**Exercise: comparing effective hole mass, density, volume per atom and minimum direct gap across crystals of three elements**

The table below lists the effective hole mass, density, volume per atom and minimum direct gap of 8 crystals of three elements, all calculated with rev-vdW-DF2 in Quantum ESPRESSO.

```
crystal          hole mass (mₑ)  density (g/cm³)  volume per atom (Å³)  minimum direct gap (eV)
ZnGeO2 (P4/nmm)             0.9            5.246                 13.45                     2.11
CdPb2I6 (P3m1)              0.9            5.952                 39.93                     2.01
PbSnS2 (R3m)                0.4            5.123                 31.60                     0.90
Sn2OF2 (C2/m)               0.7            5.138                 18.84                     2.57
Mo2Se3S (Imm2)              0.9            6.408                 19.90                     1.08
Mo4TeSe7 (Cm)               1.1            6.944                 21.21                     1.06
Sn2SeS (Pmc2_1)             0.5            5.521                 26.20                     0.84
MoTeSe (Cm)                 1.2            7.247                 23.11                     0.86
```

On the whole, a larger effective hole mass goes with a higher density in this table. Not every pair follows this. Although ZnGeO2 has a larger effective hole mass than Sn2SeS (0.9 mₑ against 0.5 mₑ), its density is lower (5.246 g/cm³ against 5.521 g/cm³).